### Crystals with the Heusler structure: mean nearest-neighbour distance, minimum direct gap and phonon-limited hole mobility at 300 K

Using VASP with r2SCAN, the mean nearest-neighbour distance, minimum direct gap and phonon-limited hole mobility at 300 K were calculated for 10 crystals with the Heusler structure. The table shows the results. The mobility also draws on other calculations: HSE06 bands from VASP, and GGA electron–phonon couplings from Quantum ESPRESSO. Only the formula is needed for the mean atomic mass, so it does not depend on the calculations.

| crystal | mean nearest-neighbour distance (Å) | minimum direct gap (eV) | mean atomic mass (u) | hole mobility at 300 K (cm²/(V s)) |
|---|---|---|---|---|
| NaLi2P | 2.69 | 3.2 | 17.0 | 43.50 |
| NaLi2As | 2.76 | 2.5 | 27.9 | 59.79 |
| Ba2AuP | 3.41 | 1.1 | 125.7 | 97.55 |
| Sr2AuP | 3.26 | 1.3 | 100.8 | 317.96 |
| NaLi2Sb | 2.95 | 2.4 | 39.7 | 117.66 |
| Ca2AuP | 3.09 | 0.7 | 77.0 | 1098.81 |
| Sr2AuAs | 3.30 | 1.1 | 111.8 | 321.23 |
| Sr2AuSb | 3.42 | 1.1 | 123.5 | 398.38 |
| Ba2AuSb | 3.58 | 1.2 | 148.3 | 132.71 |
| Ba2AuAs | 3.45 | 1.1 | 136.6 | 110.43 |

At the top of the range of phonon-limited hole mobility at 300 K is Ca2AuP with 1098.81 cm²/(V s). At the bottom is NaLi2P with 43.50 cm²/(V s). On the whole, the phonon-limited hole mobility at 300 K is lower where the minimum direct gap is larger. Against this tendency, Sr2AuP has a larger minimum direct gap than Ba2AuP (1.3 eV against 1.1 eV) and still a higher phonon-limited hole mobility at 300 K (317.96 cm²/(V s) against 97.55 cm²/(V s)).